The table lists the net spin moments per atom of 6 crystals of four elements, calculated with r2SCAN in VASP. All structures were relaxed with PBE+U before these calculations. The mean atomic mass is not a result of the calculations but follows from the formula.

| crystal | structure | net moment per atom (μB) | mean atomic mass (u) |
|---|---|---|---|
| BaCr2Sb2O8 | R-3 | 0.461 | 47 |
| Sr2MnSbO6 | I4/mmm | 0.400 | 45 |
| VMnSb2O6 | C2/c | 0.600 | 45 |
| Ca2TaFeO6 | P2_1/m | 0.000 | 41 |
| RbSr2V3O10 | P4/mmm | 0.000 | 36 |
| RbAlFeF6 | Imma | 0.000 | 31 |

The 3 crystals that contain antimony have a mean net spin moment per atom of 0.487 μB, the others one of 0.000 μB. In most pairs of crystals, the one with the larger net spin moment per atom also has the higher mean atomic mass. VMnSb2O6 and BaCr2Sb2O8 go against this tendency: VMnSb2O6 has the larger net spin moment per atom (0.600 μB against 0.461 μB), yet its mean atomic mass is lower (45 u against 47 u).